Computed values of density and minimum direct gap for crystals that contain germanium

The following values of density and minimum direct gap were obtained from PBE calculations in VASP 6.6.1 for 11 crystals that contain germanium.

| crystal | structure | density (g/cm³) | minimum direct gap (eV) |
|---|---|---|---|
| SiGe2Sn3N8 | Pm | 5.359 | 0.84 |
| RbGeBr3 | cubic perovskite | 3.825 | 0.66 |
| ZrTiGe2O8 | Immm | 5.247 | 1.34 |
| HfGeSn2O8 | Cm | 6.366 | 2.16 |
| Ge6SnTe6Se | Cm | 5.876 | 0.46 |
| GeO2 | Pna2_1 | 3.556 | 3.54 |
| SiGe2SnS5 | Cm | 3.724 | 1.11 |
| SiGe2PbO8 | P2 | 6.877 | 0.84 |
| Si5Ge6Sn | P-4m2 | 4.165 | 0.32 |
| Zn2SiGeN4 | P2_1 | 5.359 | 2.54 |
| Ti3GeO8 | Immm | 4.551 | 1.38 |

Within this table, the minimum direct gap and the density appear to be unrelated. Among these crystals, the density of SiGe2PbO8 is the highest, at 6.877 g/cm³. That of GeO2 is the lowest, at 3.556 g/cm³.

It should be noted that PBE tends to overestimate volumes slightly, which makes the densities slightly too low. Calculations of this sort leave open whether all these crystals can be made. Some of them have so far existed only on paper.